All entries in the table come from PBEsol calculations in VASP 6.6.1 and give the bulk modulus, band gap and maximum zone-centre phonon frequency without LO shift of 13 crystals that contain iodine.

```
crystal,structure,bulk modulus (GPa),band gap (eV),"max. phonon at Γ, no LO shift (cm⁻¹)"
Sr2AgIO6,Fm-3m,111.5,0.00,617.9
AgIO4,I4_1/a,58.6,0.00,722.4
Mg3CdI2N2,Cmm2,55.5,0.97,570.7
Ag2PbAsI,P3m1,40.2,0.34,193.2
NaAg2IBr2,P3m1,34.5,1.24,168.4
ZnCdAsI,R3m,29.4,0.00,254.6
MgZnAsI,P3m1,28.3,0.38,330.4
KCuAgI3,Pmm2,25.6,1.52,145.2
LaI3,P6_3/m,25.0,2.26,121.6
LiI,rock salt,22.8,4.31,161.3
CaI2,Pnnm,18.5,3.33,194.3
K3I2Br,P4/mmm,15.8,3.16,136.3
KI,rock salt,12.2,3.86,99.2
```

In most cases, the higher the bulk modulus, the smaller the band gap. The trend does not hold for Mg3CdI2N2 and ZnCdAsI, among others: Mg3CdI2N2 has the higher bulk modulus of the two (55.5 GPa against 29.4 GPa) but a larger band gap (0.97 eV against 0.00 eV). A further departure occurs for NaAg2IBr2 and MgZnAsI: although NaAg2IBr2 has a higher bulk modulus (34.5 GPa versus 28.3 GPa), its band gap (1.24 eV) is larger than that of MgZnAsI (0.38 eV).